Here we give the change in volume per atom and substitution energy of 9 gold-doped crystals that contain silicon. The values come from PET-OMAD-S calculations in UPET.

| crystal | crystal structure | defect | change in volume (%) | substitution energy (eV) |
|---|---|---|---|---|
| SrZnPdSi2 | I-4m2 | Au-doped, cell of 25 atoms | 0.659 | −0.38 |
| NiPdSi2 | P2_1/m | Au-doped, cell of 32 atoms | 0.873 | 1.29 |
| LaRu2Si2 | I4/mmm | Au-doped, cell of 25 atoms | 0.425 | 0.33 |
| NiPt4Si5 | P3m1 | Au-doped, cell of 30 atoms | 0.703 | 1.12 |
| ZrTi2PtSi4 | Pm | Au-doped, cell of 32 atoms | 1.095 | 1.30 |
| NiPtIr2Si4 | Pm | Au-doped, cell of 32 atoms | 0.671 | 1.54 |
| Ag2SiTe3 | Cmc2_1 | Au-doped, cell of 36 atoms | −0.188 | 0.22 |
| PdPtSi | half-Heusler | Au-doped, cell of 24 atoms | 0.951 | 1.36 |
| ZnCu2SiTe4 | I-42m | Au-doped, cell of 32 atoms | 0.275 | 0.80 |

In most cases, a crystal with a higher substitution energy also has a larger change in volume per atom. This is a tendency, not a law. Au-doped NiPdSi2 and Au-doped NiPtIr2Si4 are a counterexample. With 1.54 eV against 1.29 eV, Au-doped NiPtIr2Si4 has the higher substitution energy. But its change in volume per atom is smaller: 0.671 %, against 0.873 % for Au-doped NiPdSi2.

Split the table in two. The 4 crystals that contain platinum have a mean substitution energy of 1.33 eV. The remaining ones average 0.45 eV. Au-doped NiPtIr2Si4 has the highest substitution energy in the table, 1.54 eV. Au-doped SrZnPdSi2 has the lowest, −0.38 eV. The defect energies refer to neutral defects. Atoms that are added or removed come from or go to the pure elements.